### Table of volume per atom, Debye temperature and elastic constant C12 for crystals with the rock-salt structure

Here are 11 crystals with the rock-salt structure. The volume per atom, Debye temperature and elastic constant C12 in each row come from LAK calculations run in VASP.

```
crystal	volume per atom (Å³)	elastic Debye temperature (K)	C12 (GPa)
NiO	9.5	647.47	131.87
GaN	9.6	619.66	136.86
TiN	9.8	921.59	123.89
ZnO	10.1	518.01	150.99
TaC	11.3	588.59	130.58
ScN	11.6	921.81	116.63
HfN	11.8	502.65	118.45
ZrN	12.4	663.43	112.55
HfC	12.7	561.68	111.12
LiBr	20.8	271.75	19.52
LaP	28.8	335.54	33.39
```

The volume per atom ranges from 9.5 Å³ for NiO up to 28.8 Å³ for LaP. Crystals with a larger volume per atom mostly have a lower elastic constant C12. Compare ZnO and NiO. The volume per atom of ZnO is larger, 10.1 Å³ against 9.5 Å³, but its elastic constant C12 is higher: 150.99 GPa against 131.87 GPa. The volume per atom does not change monotonically down the group: TiN 9.8 Å³, ZrN 12.4 Å³, HfN 11.8 Å³.